Films with (100) faces: calculated density of states near the Fermi level and work function

We report the density of states near the Fermi level and work function of 10 films with (100) faces, calculated at the PBE level with GPAW. The crystal structures had previously been relaxed with PBEsol.

```
crystal          crystal structure                    film  DOS within 0.2 eV of the Fermi level (states/eV per atom)  work function (eV)
Co3Ag(100)                    Pmmn                   6.2 Å                                                      0.996                4.81
VS2(100)                    rutile                  17.0 Å                                                      0.818                5.69
IrO2(100)                   rutile                  13.5 Å                                                      0.702                6.12
Si2Sn(100)                       –  9 Å, Si at the surface                                                      0.620                4.65
ZrCuSiAs(100)               P4/nmm                   5.5 Å                                                      0.618                4.52
Nb2AsP(100)                   Imm2                  10.1 Å                                                      0.590                4.55
TiNiSi2(100)                     –  8 Å, Ti at the surface                                                      0.451                4.28
PdSi(100)                     Pnma                  11.1 Å                                                      0.369                4.82
SrAu2As2(100)               P4/nmm                   6.8 Å                                                      0.348                4.21
Ti2Al3WSi3(100)                  –  8 Å, Al at the surface                                                      0.334                3.35
```

A larger work function is, for the most part, accompanied by a higher density of states near the Fermi level. One exception is PdSi(100) relative to ZrCuSiAs(100). The work function is 4.82 eV for PdSi(100) and 4.52 eV for ZrCuSiAs(100), but the density of states near the Fermi level of PdSi(100), 0.369 states/eV per atom, is lower than the 0.618 states/eV per atom of ZrCuSiAs(100).